**Formation energy and mean nearest-neighbour distance across crystals that contain molybdenum**

The table lists the formation energy and mean nearest-neighbour distance of 12 crystals that contain molybdenum, calculated with MACE-MPA-0 in MACE. We obtain the mean atomic mass from the formula, not from the calculations.

| crystal | mean atomic mass (u) | formation energy (eV/atom) | mean nearest-neighbour distance (Å) |
|---|---|---|---|
| WMo (CsCl type) | 139.9 | -0.004 | 2.7403 |
| TiRu6Mo (P-6m2) | 93.8 | -0.144 | 2.6951 |
| Mo3SiGe5 (C2) | 75.5 | -0.167 | 2.6406 |
| Mo2AlC (P6_3/mmc) | 57.7 | -0.189 | 2.2800 |
| TiRu2Mo (P4/mmm) | 86.5 | -0.291 | 2.6350 |
| TaMo2B6 (P6/mmm) | 48.6 | -0.399 | 1.9864 |
| Co2MoB4 (Immm) | 36.7 | -0.414 | 1.9331 |
| HfMoAs4 (Cm) | 95.7 | -0.437 | 2.6114 |
| Co3Pd2MoSi3 (Amm2) | 63.3 | -0.453 | 2.3469 |
| MnMoP2 (P-3m1) | 53.2 | -0.585 | 2.3328 |
| Zr3Ru2MoSi3 (Amm2) | 72.9 | -0.874 | 2.5861 |
| Ti3Mo3CN5 (P3m1) | 42.8 | -0.931 | 2.1205 |

A larger mean nearest-neighbour distance tends to go with a higher mean atomic mass. Mo3SiGe5 breaks the pattern relative to HfMoAs4. Its mean nearest-neighbour distance is larger (2.6406 Å against 2.6114 Å), and still its mean atomic mass is lower (75.5 u against 95.7 u). WMo has the largest mean nearest-neighbour distance in the table, 2.7403 Å, and Co2MoB4 the smallest, 1.9331 Å.